**Calculated density of states near the Fermi level, outward shift of the neighbours and maximum shift of a host atom of point defects in crystals that contain iron**

This table shows the density of states near the Fermi level, outward shift of the neighbours and maximum shift of a host atom of 15 point defects in crystals that contain iron. None of the values is measured: all were calculated in VASP 6.6.1 with PBEsol.

| crystal | crystal structure | defect | DOS within 0.4 eV of the Fermi level (states/eV per atom) | mean outward shift of neighbours (Å) | max. shift of a host atom (Å) |
|---|---|---|---|---|---|
| FePdSi4 | R-3m | Fe vacancy, cell of 23 atoms | 0.417 | -0.1 | 0.479 |
| FePtSi4 | R-3m | Si vacancy (3-fold site), cell of 23 atoms | 0.474 | 0.0 | 0.120 |
| LiFeP | P4/nmm | Fe vacancy, cell of 23 atoms | 0.475 | 0.0 | 0.041 |
| CaFe2AsP | I4mm | As-on-P antisite, cell of 25 atoms | 0.561 | 0.1 | 0.054 |
| GaFe2Co3 | P4/mmm | Co vacancy (next to 6 Co and 8 Fe), cell of 23 atoms | 0.579 | 0.0 | 0.066 |
| CaFe2As2 | I4/mmm | Ca vacancy, cell of 24 atoms | 0.677 | 0.0 | 0.044 |
| FeCo | CsCl type | Co-on-Fe antisite, cell of 32 atoms | 0.793 | 0.0 | 0.030 |
| FeNi6Sb | P4/mmm | Sb-on-Fe antisite, cell of 32 atoms | 0.804 | 0.1 | 0.078 |
| MnFeNi6 | Fm-3m | Fe-on-Mn antisite, cell of 32 atoms | 0.844 | 0.0 | 0.015 |
| CaTaFe4 | F-43m | Ca vacancy, cell of 23 atoms | 0.913 | -0.1 | 0.263 |
| ScHfFe4 | F-43m | Sc vacancy, cell of 23 atoms | 0.934 | 0.0 | 0.213 |
| FePd | R-3m | Fe vacancy, cell of 31 atoms | 0.975 | 0.0 | 0.052 |
| VFe2Sn | Heusler | Sn-on-Fe antisite, cell of 32 atoms | 0.976 | 0.1 | 0.152 |
| FeNi | R-3m | Fe-on-Ni antisite, cell of 32 atoms | 1.099 | 0.0 | 0.020 |
| Fe3Ni | Cu3Au type | Ni vacancy, cell of 31 atoms | 1.377 | -0.1 | 0.082 |

In this table the maximum shift of a host atom and the density of states near the Fermi level show no clear relation to each other. Among the crystals, 4 contain nickel. Their mean density of states near the Fermi level is 1.031 states/eV per atom, against 0.707 states/eV per atom for the other crystals.